A table of mean nearest-neighbour distance, net spin moment per atom and density for crystals of space group F-43m

The table below lists the mean nearest-neighbour distance, net spin moment per atom and density of 8 crystals of space group F-43m. All values were calculated with PBE in VASP.

| crystal | mean nearest-neighbour distance (Å) | net moment per atom (μB) | density (g/cm³) |
|---|---|---|---|
| Nb2AlCo | 2.72 | 0.46 | 7.261 |
| BaSrCrBiS6 | 2.61 | 0.19 | 4.486 |
| ZrNbFe4 | 2.58 | 0.94 | 8.193 |
| HfNbFe4 | 2.57 | 0.97 | 10.042 |
| AlFeNiRu | 2.55 | 1.02 | 7.922 |
| TiNbFe4 | 2.53 | 0.87 | 7.798 |
| CoNi2Pd | 2.52 | 0.86 | 9.532 |
| CaZrRuPbO6 | 2.16 | 0.20 | 6.702 |

- There is a tendency in the table: where the density is higher, the net spin moment per atom is usually larger as well. It is a tendency, not a strict law, so some crystals may not follow it.
- One exception is given by CoNi2Pd and AlFeNiRu, with values of density of 9.532 g/cm³ and 7.922 g/cm³ and values of net spin moment per atom of 0.86 μB and 1.02 μB. Here the crystal with the higher density, CoNi2Pd, has the smaller net spin moment per atom.
- Of all the crystals in the table, AlFeNiRu has the largest net spin moment per atom, at 1.02 μB, and BaSrCrBiS6 has the smallest net spin moment per atom, at 0.19 μB.
- Consider the series TiNbFe4 0.87 μB, ZrNbFe4 0.94 μB, HfNbFe4 0.97 μB. Only one element changes here, each time to the next one down the same group, and the net spin moment per atom goes up at each step.